Crystals of space group C2/c: calculated band gap and effective electron mass

The band gap and effective electron mass of 6 crystals of space group C2/c were calculated with LDA in SIESTA 5.4.2, and the results are collected in the following table. We start from structures that had already been relaxed with PBE. The mean atomic mass is fixed by the formula, so it is not among the calculated results.

| crystal | band gap (eV) | electron mass (mₑ) | mean atomic mass (u) |
|---|---|---|---|
| Ag3PO4 | 0.404 | 0.60 | 52.32 |
| Li5TiP3 | 0.579 | 0.58 | 19.50 |
| Ga2Ge2O7 | 2.245 | 0.28 | 36.06 |
| Mg3Al2N4 | 2.779 | 0.27 | 20.32 |
| Na4B2O5 | 3.487 | 0.52 | 17.60 |
| Li4B2O5 | 4.758 | 0.75 | 11.76 |

Broadly speaking, the crystals with a higher mean atomic mass are those with a smaller band gap, though the link is a tendency rather than a rule. One exception is Ga2Ge2O7 compared with Li5TiP3. Its mean atomic mass of 36.06 u exceeds the 19.50 u of Li5TiP3, while its band gap of 2.245 eV is larger than the 0.579 eV of Li5TiP3. The band gap is largest for Li4B2O5, at 4.758 eV, and smallest for Ag3PO4, at 0.404 eV.